**Results for crystals of space group Cmcm: mean nearest-neighbour distance and minimum optical phonon frequency**

Below are mean nearest-neighbour distance and minimum optical phonon frequency for 6 crystals of space group Cmcm. All numbers come from our own PBE calculations in VASP 6.6.1.

```
crystal	mean nearest-neighbour distance (Å)	min. optical phonon at Γ (cm⁻¹)
BaSi	2.959	73.85
SrSi	2.877	107.32
CsCu2I3	2.856	-38.03
CaSi	2.768	144.53
SrSnO3	2.197	86.43
NaBF4	1.571	43.11
```

The minimum optical phonon frequency and the mean nearest-neighbour distance vary here without any clear connection. For the 3 entries that contain silicon, the mean minimum optical phonon frequency comes to 108.57 cm⁻¹. The other entries give 30.50 cm⁻¹.

Reading the table: negative frequencies are imaginary ones, and they show that this form of the structure is not stable.